# Calculated change in volume per atom and distance to the site's neighbours for a set of selenium-doped crystals

The following table presents the change in volume per atom and distance to the site's neighbours of 16 selenium-doped crystals, as calculated with PET-OMat-S using UPET.

\begin{tabular}{lrrrr}
\hline
crystal & crystal structure & defect & change in volume (\%) & mean distance to neighbours (Å) \\
\hline
ScS & rock salt & Se-doped, cell of 32 atoms & 1.014 & 2.7315 \\
GaIn4As5 & R3m & Se-doped, cell of 40 atoms & 0.761 & 2.7430 \\
GaAlSb2 & P-4m2 & Se-doped, cell of 32 atoms & -0.665 & 2.6536 \\
La3Au3Bi4 & I-43d & Se-doped, cell of 40 atoms & -0.504 & 2.9653 \\
S & P3\_121 & Se-doped, cell of 27 atoms & 0.672 & 2.2339 \\
NaSnSb & P6\_3mc & Se-doped, cell of 24 atoms & -0.737 & 3.1549 \\
AuSnSb & P2\_13 & Se-doped, cell of 24 atoms & -0.922 & 2.7677 \\
Ta2AsP & Imm2 & Se-doped, cell of 36 atoms & 0.611 & 2.6194 \\
SrLiSb & Pnma & Se-doped, cell of 24 atoms & -1.222 & 3.2878 \\
Si2GeN4 & I-42d & Se-doped, cell of 28 atoms & 5.652 & 2.2425 \\
GaInS3 & R32 & Se-doped, cell of 30 atoms & 0.938 & 2.6897 \\
GeO2 & Pbcn & Se-doped, cell of 24 atoms & 3.375 & 2.0272 \\
Zr4CN3 & Pmmm & Se-doped, cell of 32 atoms & 3.884 & 2.5520 \\
TlI & rock salt & Se-doped, cell of 32 atoms & -2.148 & 3.1705 \\
LiCl & Immm & Se-doped, +1.6\% biaxial strain in the (110) plane, cell of 32 atoms & 1.708 & 2.6072 \\
Nb4As3P & C2 & Se-doped, cell of 32 atoms & -0.075 & 2.6190 \\
\hline
\end{tabular}

A larger change in volume per atom is, for the most part, accompanied by a smaller distance to the site's neighbours. Se-doped ScS and Se-doped Nb4As3P do not follow the tendency. The change in volume per atom is 1.014 % for Se-doped ScS and -0.075 % for Se-doped Nb4As3P, so larger for Se-doped ScS, while the distance to the site's neighbours of Se-doped ScS (2.7315 Å) is larger than that of Se-doped Nb4As3P (2.6190 Å). Another exception concerns Se-doped GaIn4As5, whose change in volume per atom of 0.761 % is larger than the -0.665 % of Se-doped GaAlSb2, while its distance to the site's neighbours of 2.7430 Å is nonetheless larger than the 2.6536 Å of Se-doped GaAlSb2. Among the crystals in the table, 4 contain antimony. Their mean distance to the site's neighbours is 2.9660 Å, compared with 2.6001 Å for the remainder. The values of the distance to the site's neighbours span the interval between 2.0272 Å, found for Se-doped GeO2, and 3.2878 Å, found for Se-doped SrLiSb.